This table covers 16 point defects in crystals that contain sulfur. The distance to the site's neighbours and change in volume per atom shown for each were computed with r2SCAN, and the runs were done in the unnamed plane-wave code.

```
crystal     crystal structure                      defect  mean distance to neighbours (Å)  change in volume (%)
Cu3AsS4                Pmn2_1   P-doped, cell of 32 atoms                           2.2322                 0.015
Ta3S5                      P1   W-doped, cell of 32 atoms                           2.4371                 0.895
Cu2HgGeS4              Pmn2_1  Cd-doped, cell of 32 atoms                           2.5517                −0.137
CuAsS                    Pnma  Br-doped, cell of 24 atoms                           2.6337                 2.923
AlAgS2                   P3m1                    12.5% Te                           2.6367                 6.215
CuAgHgSnS4                I-4  In-doped, cell of 32 atoms                           2.4754                −0.083
RbLaS2                   R-3m   Y-doped, cell of 28 atoms                           2.8048                −1.593
Cu2BiSbS4              Pmn2_1  Pb-doped, cell of 32 atoms                           2.7647                 1.260
Pb2SeS                 P4/mmm  Ag-doped, cell of 32 atoms                           2.9704                −2.091
CoCu2SnS4               I-42m  Fe-doped, cell of 32 atoms                           2.3028                 0.407
GaCdSbS                   R3m  Hg-doped, cell of 28 atoms                           2.7012                 1.159
ZnCd5Te5S                P3m1  In-doped, cell of 36 atoms                           2.8210                 0.849
ZnAg2SiS4                  Pc  Cd-doped, cell of 32 atoms                           2.5194                 1.706
Cd6Se5S                    R3  In-doped, cell of 24 atoms                           2.6718                 1.554
Nb3S4                  P6_3/m  Ta-doped, cell of 28 atoms                           2.6131                −0.075
CdS               zinc blende  Hf-doped, cell of 32 atoms                           2.4471                 1.347
```

The distance to the site's neighbours is largest for Ag-doped Pb2SeS, with 2.9704 Å, and smallest for P-doped Cu3AsS4, with 2.2322 Å. Sorting the crystals by change in volume per atom does not put them in any recognizable order of distance to the site's neighbours.